# Poisson's ratio and volume per atom for a set of crystals of two elements

For 6 crystals of two elements, the table gives the Poisson's ratio and volume per atom. The calculations used CHGNet 0.3.0 as implemented in the chgnet package.

| crystal | structure | Poisson's ratio | volume per atom (Å³) |
|---|---|---|---|
| AlP | zinc blende | 0.46 | 20.9 |
| AlP | wurtzite | 0.45 | 20.9 |
| LaAs | rock salt | 0.43 | 29.0 |
| NiSi | P4/mmm | 0.39 | 11.1 |
| HfO2 | rutile | 0.33 | 12.7 |
| SiO2 | rutile | 0.21 | 8.0 |

Where the volume per atom is larger, the Poisson's ratio is usually higher too. The tendency does not hold for LaAs and AlP (zinc blende). Although the volume per atom of LaAs is larger (29.0 Å³ against 20.9 Å³), its Poisson's ratio is lower (0.43 against 0.46). LaAs has the largest volume per atom, at 29.0 Å³, and SiO2 the smallest, at 8.0 Å³.